Values of band gaps for crystals that contain bismuth

We calculated the band gaps of 9 crystals that contain bismuth with LDA, using Quantum ESPRESSO 7.5, and collected the results in this table. Before these calculations, all structures had been relaxed with PBE+D3(BJ). The mean atomic mass isn't a calculated result. It follows directly from the formula. Keep in mind that LDA usually gives band gaps below the measured ones.

| crystal | structure | mean atomic mass (u) | band gap (eV) |
|---|---|---|---|
| MoBiBr | P-6m2 | 128.3 | 0.000 |
| BiSbS3 | R3m | 85.4 | 0.280 |
| Bi2Te2Se | R3m | 150.4 | 0.282 |
| YBiTeO2 | I4mm | 91.5 | 0.794 |
| Bi2Te2ICl | P3m1 | 139.3 | 0.903 |
| BiTeCl | P6_3mc | 124.0 | 1.056 |
| BiBrO | P4/nmm | 101.6 | 2.038 |
| BiSbBr6 | C2 | 101.3 | 2.165 |
| BiBr3 | C2/m | 112.2 | 2.530 |

Among these, BiBr3 has the largest band gap (2.530 eV) and MoBiBr has the smallest band gap (0.000 eV). Sorting by mean atomic mass doesn't bring the band gap into any clear order here. On average, the band gap is 1.683 eV for the 4 crystals that contain bromine and 0.663 eV for the rest.